Using VASP at the PBEsol level, the mean nearest-neighbour distance and density were obtained for 14 crystals of four elements. They are listed below. The mean atomic mass needs no calculation beyond the formula itself.

| crystal | mean nearest-neighbour distance (Å) | mean atomic mass (u) | density (g/cm³) |
|---|---|---|---|
| ZrTi2MoS8 (C2/m) | 2.420 | 44.95 | 3.94 |
| Cs2GaAgCl6 (P4/mmm) | 2.658 | 65.61 | 4.11 |
| ZnCdSiO4 (I2_12_12_1) | 1.770 | 38.55 | 5.11 |
| Ga5Sb3AsP (R3m) | 2.499 | 81.98 | 5.31 |
| Cd2SiSnAs4 (Fmm2) | 2.476 | 83.91 | 5.39 |
| ZnCd2HgTe4 (P3m1) | 2.745 | 125.15 | 6.35 |
| AlGaIn2O4 (P312) | 2.024 | 48.79 | 6.63 |
| La2FeCoO6 (P-1) | 2.009 | 48.86 | 7.27 |
| TaNb2Cr3C6 (P-6) | 1.969 | 49.57 | 7.77 |
| HfTa2NbO8 (Pmmm) | 2.028 | 63.44 | 8.85 |
| RuWSi3Ge (P4mm) | 2.515 | 73.63 | 9.02 |
| Y2Pt2SiTe (R3m) | 2.699 | 120.61 | 9.02 |
| TiTa2Nb2C5 (R-3m) | 2.202 | 65.56 | 10.09 |
| ZrIr3Si3Ge (Pm) | 2.436 | 103.10 | 11.06 |

The extremes of mean nearest-neighbour distance are ZnCd2HgTe4 with 2.745 Å and ZnCdSiO4 with 1.770 Å. The mean atomic mass and the mean nearest-neighbour distance tend to rise together. Compare ZrIr3Si3Ge with Cs2GaAgCl6: the mean atomic mass is 103.10 u and 65.61 u respectively, so ZrIr3Si3Ge has the higher mean atomic mass, yet its mean nearest-neighbour distance is smaller (2.436 Å against 2.658 Å). The tendency also fails for TaNb2Cr3C6 and ZrTi2MoS8. Although TaNb2Cr3C6 has the higher mean atomic mass of the two (49.57 u, against 44.95 u for ZrTi2MoS8), its mean nearest-neighbour distance is smaller: 1.969 Å as opposed to 2.420 Å.